This table summarises the density, volume per atom and band gap of 16 crystals of three elements. The values are not measured but were calculated with r2SCAN+rVV10 in VASP. Of the quantities listed, only the mean atomic mass is independent of the calculations, since it is fixed by the formula.

```
crystal	structure	density (g/cm³)	mean atomic mass (u)	volume per atom (Å³)	band gap (eV)
Sc3AlN4	Cmmm	4.2	27	10.7	0.637
SnPbCl4	R-3m	4.4	78	29.4	2.456
W3Mo5N8	Cm	11.7	71	10.1	0.000
YAgO3	P6_3cm	6.0	49	13.6	0.000
ZrTiN2	P-6m2	6.4	42	10.8	0.000
AlClO	Pmmn	3.0	26	14.6	6.710
Mg3ZnO4	Cmmm	4.5	25	9.3	4.226
HfNi2Sn	Heusler	11.5	104	14.9	0.000
Mg4Te3S	Cm	3.5	64	30.3	2.415
Si3GeC4	Pm-3m	4.9	26	8.7	0.000
KCdF3	cubic perovskite	4.1	42	16.8	3.729
ReSeS	R3m	8.7	99	19.0	0.000
TaSbO5	I4mm	5.0	55	18.3	2.523
Ga4TeSe3	P3m1	5.1	80	26.0	1.037
AlGaO3	R-3c	5.3	29	9.1	3.740
KOs2S6	Fd-3m	4.8	68	23.3	0.000
```

The 5 crystals that contain oxygen have a mean band gap of 3.440 eV, compared with 0.934 eV for the remainder. Crystals with a higher density tend, on the whole, to have a smaller band gap. AlGaO3 departs from this trend. Its density is higher than that of Sc3AlN4 (5.3 g/cm³ against 4.2 g/cm³), yet its band gap is larger (3.740 eV against 0.637 eV).